This table gives the minimum direct gap and ionisation energy of 15 films that contain magnesium. All values were calculated with PW91 using GPAW. The crystal structures had been relaxed with PBE before these calculations.

```
crystal,crystal structure,film,minimum direct gap (eV),ionisation energy (eV)
MgCu2O3(100),Pmmn,8.1 Å,0.243,4.6
MgZnCd2Te4(010),Cm,9.2 Å,1.711,5.5
MgHgS2(11-20),R3m,8.3 Å,1.722,6.2
MgZnO2(010),Pmc2_1,17.0 Å,2.056,6.4
Mg2TeS(010),Cm,10.8 Å,2.253,5.7
MgZnTe2(11-20),P3m1,6.7 Å,2.304,5.6
MgZn3Se2S2(11-20),P3m1,6.0 Å,2.410,6.0
MgCdS2(11-20),P3m1,8.2 Å,2.433,6.4
MgTe(10-10),wurtzite,4.0 Å,2.846,5.9
MgZnSe2(11-20),P3m1,4.1 Å,3.056,6.3
Mg2SeS(11-20),P3m1,8.3 Å,3.096,6.4
MgSiN2(010),Pna2_1,16.2 Å,3.225,5.5
MgO(001),rock salt,8.5 Å,3.533,5.3
MgHf2O5(001),Cmcm,10.5 Å,3.862,5.5
MgBe3O4(010),Cm,7.1 Å,3.862,5.8
```

In this table I see no clear relation between the ionisation energy and the minimum direct gap.